We calculated the minimum optical phonon frequency, mean nearest-neighbour distance, maximum zone-centre phonon frequency without LO shift and effective electron mass of 6 crystals of four elements with r2SCAN as implemented in VASP, and the values are collected in the table.

```
crystal,structure,min. optical phonon at Γ (cm⁻¹),mean nearest-neighbour distance (Å),"max. phonon at Γ, no LO shift (cm⁻¹)",electron mass (mₑ)
LuMgNO,P4/mmm,111.0,2.234,544.6,0.24
AlIn2AsP2,I-4m2,57.8,2.490,402.3,0.11
InCdAsS,R3m,42.5,2.573,273.0,0.06
KIn3P2Te2,P-4m2,14.8,2.735,306.8,0.13
MgZrAlIr,F-43m,150.8,2.780,338.4,1.25
SrTiGaIr,F-43m,116.2,2.863,217.0,0.94
```

When the crystals were compared pairwise, the one with the higher minimum optical phonon frequency usually also had the larger effective electron mass. For AlIn2AsP2 and KIn3P2Te2, the relation was reversed: AlIn2AsP2 had the higher minimum optical phonon frequency (57.8 cm⁻¹, compared with 14.8 cm⁻¹), yet its effective electron mass (0.11 mₑ) was smaller than that of KIn3P2Te2 (0.13 mₑ). Among these crystals, the effective electron mass reached its maximum of 1.25 mₑ for MgZrAlIr and its minimum of 0.06 mₑ for InCdAsS. The mean effective electron mass was 0.10 mₑ among the 3 crystals that contain indium and 0.81 mₑ among those that did not.

Not all of the crystals considered here are known to be accessible in practice, since some exist only on paper, and calculations of this kind do not settle the question.